The rows hold 11 crystals of space group I4/mmm. Their mean nearest-neighbour distance and density are calculated values, obtained with PBEsol in VASP. Mean atomic masses follow from the formulas. They are not results of the calculations.

| crystal | mean nearest-neighbour distance (Å) | density (g/cm³) | mean atomic mass (u) |
|---|---|---|---|
| Ta3W2 | 2.768 | 18.0 | 182 |
| Nb2W3 | 2.755 | 15.0 | 147 |
| BaZn2As2 | 2.723 | 6.3 | 84 |
| Ce2InO2 | 2.526 | 7.1 | 85 |
| Sr3Ru2Br2O5 | 2.333 | 5.8 | 59 |
| Nb2S5 | 2.313 | 2.4 | 49 |
| Y4AlN5 | 2.236 | 5.6 | 45 |
| Sr2HgN2 | 2.228 | 6.7 | 81 |
| Zr2TaN3 | 2.218 | 9.9 | 68 |
| Hf2SnO6 | 2.182 | 9.9 | 64 |
| Y2CuO4 | 2.092 | 6.0 | 44 |

Ta3W2 has the largest mean nearest-neighbour distance in the table, 2.768 Å. Y2CuO4 has the smallest mean nearest-neighbour distance, 2.092 Å. Mean nearest-neighbour distance and mean atomic mass go together, as a rule. A larger mean nearest-neighbour distance mostly comes with a higher mean atomic mass. Exceptions exist. Take Sr3Ru2Br2O5: its mean nearest-neighbour distance, 2.333 Å, is larger than that of Sr2HgN2, 2.228 Å. Yet its mean atomic mass, 59 u, is lower than that of Sr2HgN2, 81 u.